## The band gaps of selected crystals of space group I-4m2, as calculated

For 10 crystals of space group I-4m2, we report the band gaps as obtained from calculations with r2SCAN+D3(BJ), run in GPAW 26.7.0. The crystal structures used here had already been relaxed with PBEsol before these calculations were run. Unlike the other columns, the mean atomic mass is not calculated in these runs. It is derived from the formula alone.

| crystal | band gap (eV) | mean atomic mass (u) |
|---|---|---|
| Hg3SeS2 | 0.00 | 124.1 |
| CsKAgBiI4Br2 | 1.08 | 115.6 |
| GaTlAsP | 0.00 | 95.0 |
| Al2InSb3 | 1.32 | 89.0 |
| AlGa2SbAs2 | 0.75 | 73.0 |
| Ga3As2P | 1.47 | 65.0 |
| Mg3SeS2 | 3.67 | 36.0 |
| RbInH4 | 3.89 | 34.1 |
| AlB2AsP2 | 0.83 | 30.9 |
| RbAlH4 | 4.39 | 19.4 |

Taken together, the 4 crystals in the table that contain arsenic reach a mean band gap of 0.76 eV, while the others average 2.39 eV. As a rule, though not without exceptions, the crystals whose band gap is larger are those whose mean atomic mass is lower. An example that runs the other way is Ga3As2P, whose band gap of 1.47 eV is larger than the 0.83 eV of AlB2AsP2, while its mean atomic mass, 65.0 u, is higher than the 30.9 u found for AlB2AsP2.